For 14 crystals that contain zinc, the formation energy, elastic constant C12 and longitudinal speed of sound were calculated with PET-MAD-S 1.6. The calculations were performed with UPET, and the results are collected in the table.

<table>
<tr><th>crystal</th><th>formation energy (eV/atom)</th><th>C12 (GPa)</th><th>longitudinal speed of sound (km/s)</th></tr>
<tr><td>ZnSiN2 (P3m1)</td><td>−0.68</td><td>122</td><td>8.2</td></tr>
<tr><td>ZnCu6 (R-3m)</td><td>−0.02</td><td>87</td><td>4.6</td></tr>
<tr><td>ZnCdSi2As4 (I-4)</td><td>−0.23</td><td>49</td><td>4.9</td></tr>
<tr><td>Mg3Zn3SeS5 (P3m1)</td><td>−1.31</td><td>49</td><td>5.5</td></tr>
<tr><td>MgZn2Hg3S6 (P3m1)</td><td>−0.70</td><td>49</td><td>3.9</td></tr>
<tr><td>ZnSnTeSe (P4/mmm)</td><td>−0.31</td><td>47</td><td>3.8</td></tr>
<tr><td>Zn5TeS4 (R3m)</td><td>−0.89</td><td>45</td><td>4.9</td></tr>
<tr><td>ZnHgSeS (R3m)</td><td>−0.57</td><td>42</td><td>3.6</td></tr>
<tr><td>Zn3TeSeS (P3m1)</td><td>−0.78</td><td>38</td><td>4.4</td></tr>
<tr><td>ZnHgTeS (R3m)</td><td>−0.46</td><td>37</td><td>3.4</td></tr>
<tr><td>Zn2TeSe (P3m1)</td><td>−0.70</td><td>36</td><td>4.0</td></tr>
<tr><td>ZnCd4Te5 (R3m)</td><td>−0.57</td><td>29</td><td>3.2</td></tr>
<tr><td>MgZnHgTe3 (P3m1)</td><td>−0.61</td><td>28</td><td>3.3</td></tr>
<tr><td>TiZnBr6 (R-3)</td><td>−1.25</td><td>13</td><td>3.2</td></tr>
</table>

With −0.02 eV/atom, ZnCu6 has the highest formation energy of all crystals in the table, whereas the formation energy of Mg3Zn3SeS5 is lowest, at −1.31 eV/atom. No clear relation between the formation energy and the elastic constant C12 is apparent in this table.